For 8 crystals that contain iron we computed the maximum atomic spin moments at the PBEsol level in GPAW 26.7.0. The results are given in the following table. We took structures that had already been relaxed with PBE. Unlike the other columns, the mean atomic mass is simply worked out from the formula.

```
crystal,mean atomic mass (u),max. spin moment of an atom (μB)
FeF2 (rutile),31.28,3.499
InFe3O6 (R3),37.83,3.778
FeCl2 (rutile),42.25,3.431
AlFe2Co3 (P4/mmm),52.58,2.781
Fe4Te3S (I4mm),79.78,1.689
Cr3Fe3Bi2 (P-6m2),92.69,2.329
Hf3Fe8W (P3m1),97.17,1.657
Fe3Pt3Sb2As (P-6),119.02,2.603
```

The largest maximum atomic spin moment in the table belongs to InFe3O6 (3.778 μB), and the smallest to Hf3Fe8W (1.657 μB). As a rule of thumb for this table, the higher the mean atomic mass, the smaller the maximum atomic spin moment, although the trend is not strict. One exception is Fe3Pt3Sb2As compared with Fe4Te3S: Fe3Pt3Sb2As has the higher mean atomic mass of the two (119.02 u against 79.78 u), yet its maximum atomic spin moment is larger (2.603 μB against 1.689 μB).